# Table of effective electron mass and effective hole mass for crystals of space group R3m

The effective electron mass and effective hole mass shown for these 9 crystals of space group R3m come from mBJ calculations run in VASP. Relaxation of the crystal structures was done first, with r2SCAN. The mean atomic mass is not a calculated result but follows from the formula.

```
crystal	electron mass (mₑ)	mean atomic mass (u)	hole mass (mₑ)
YGe3H3O6	1.0	31	3.11
Zn7Se3S4	0.2	59	0.58
ZnCd4Se2S3	0.2	77	0.58
Cd5Se4S	0.2	91	0.46
InCdSbS	0.1	95	0.18
NaGeI3	0.3	95	0.23
KGeI3	0.3	98	0.20
RbGeI3	0.3	108	0.16
TlGeI3	0.3	132	0.20
```

Crystals with a larger effective hole mass tend to have a lower mean atomic mass, though not in every case. Compared with InCdSbS, KGeI3 has the larger effective hole mass (0.20 mₑ against 0.18 mₑ) and still the higher mean atomic mass (98 u against 95 u). Down one group of the periodic table, the effective hole mass falls at every step: NaGeI3 0.23 mₑ, KGeI3 0.20 mₑ, RbGeI3 0.16 mₑ.